The following table holds 9 crystals of space group I4/mmm. For each of them the longitudinal speed of sound and formation energy were calculated with PBEsol, and the program used was the unnamed code.

| crystal | longitudinal speed of sound (km/s) | formation energy (eV/atom) |
|---|---|---|
| K4IBr2Cl | 3.080 | -1.759 |
| Nb2MoCN2 | 7.835 | -0.745 |
| AgPdSn | 4.033 | -0.289 |
| V8Pt | 6.042 | -0.212 |
| VRh8 | 6.518 | -0.179 |
| TiMo2 | 6.227 | -0.166 |
| Cr2Ga | 6.650 | -0.062 |
| Ta3Cu2 | 4.498 | 0.035 |
| NiCu2Ru | 5.473 | 0.286 |

Of all the crystals in the table, Nb2MoCN2 has the highest longitudinal speed of sound, 7.835 km/s, and K4IBr2Cl the lowest, 3.080 km/s. We find no clear connection between the longitudinal speed of sound and the formation energy of these crystals.